The table lists band gaps for 6 crystals of two elements, calculated with mTASK in VASP. The geometries of the crystals come from an earlier relaxation with r2SCAN. The mean atomic mass in the table comes from the formula of each crystal rather than from the calculations.

\begin{tabular}{lrr}
\hline
crystal & band gap (eV) & mean atomic mass (u) \\
\hline
V3Co (Pm-3n) & 0.00 & 52.94 \\
PbS2 (Fd-3m) & 1.01 & 90.44 \\
CoPd8 (I4/mmm) & 0.00 & 101.14 \\
SnS2 (Fd-3m) & 2.31 & 60.94 \\
TiSe2 (rutile) & 0.00 & 68.60 \\
ZnTe (zinc blende) & 2.66 & 96.49 \\
\hline
\end{tabular}

Within this set, there is no evident tendency linking mean atomic mass with band gap.